### Calculated elastic constant C11 and birefringence across crystals of space group R-3 that contain fluorine

We computed elastic constant C11 and birefringence with PBEsol in Quantum ESPRESSO for 6 crystals of space group R-3 that contain fluorine, and the table gives the results.

| crystal | C11 (GPa) | birefringence, extraordinary less ordinary index |
|---|---|---|
| KAsF6 | 7.1 | 0.015 |
| LiBiF6 | 30.2 | 0.007 |
| LiAsF6 | 31.4 | 0.002 |
| NaPF6 | 16.4 | 0.001 |
| LiPF6 | 34.3 | 0.001 |
| NaAsF6 | 15.4 | 0.000 |

For these crystals, the elastic constant C11 does not follow the birefringence in any consistent way. For the birefringence, the extremes are KAsF6 (0.015) and NaAsF6 (0.000). Look at LiAsF6 0.002, NaAsF6 0.000, KAsF6 0.015: a single element moves down its group, yet the birefringence follows no steady trend.